### Table of density and volume per atom for crystals that contain tin

Listed below are 13 crystals that contain tin with their density and volume per atom, as obtained from LDA calculations in CP2K. The mean atomic mass is not a calculated result. It follows from the chemical formula.

| crystal | density (g/cm³) | mean atomic mass (u) | volume per atom (Å³) |
|---|---|---|---|
| Si3SnC2 (P321) | 4.5 | 37.8 | 14.11 |
| Si2GeSn (Pmm2) | 4.5 | 61.9 | 23.06 |
| TiSnSeS3 (P3m1) | 4.7 | 57.0 | 20.32 |
| Ge3SnS4 (Pmmm) | 4.9 | 58.1 | 19.70 |
| Si3Sn2C3 (Cm) | 5.1 | 44.7 | 14.68 |
| ZnAg2SnS4 (I-4) | 5.1 | 66.0 | 21.64 |
| CdSnS2 (R-3m) | 5.7 | 73.8 | 21.40 |
| Zn2Sn2Sb3P (C2) | 5.7 | 95.6 | 27.70 |
| Ge5Sn3 (Pmm2) | 5.8 | 89.9 | 25.84 |
| GeSn3Te4 (R3m) | 6.6 | 117.4 | 29.74 |
| GeSnSb4Te8 (Cm) | 6.6 | 121.4 | 30.57 |
| TiNiSn (half-Heusler) | 7.7 | 75.1 | 16.27 |
| CoAg2Sn (P4/nmm) | 10.4 | 98.3 | 15.66 |

The table shows a tendency for the volume per atom to be larger in crystals whose mean atomic mass is higher. An exception is CoAg2Sn: its mean atomic mass is higher than that of Si2GeSn (98.3 u against 61.9 u), but its volume per atom is smaller (15.66 Å³ against 23.06 Å³). Mean volume per atom: 25.78 Å³ for the 5 crystals that contain germanium, 18.97 Å³ for the rest.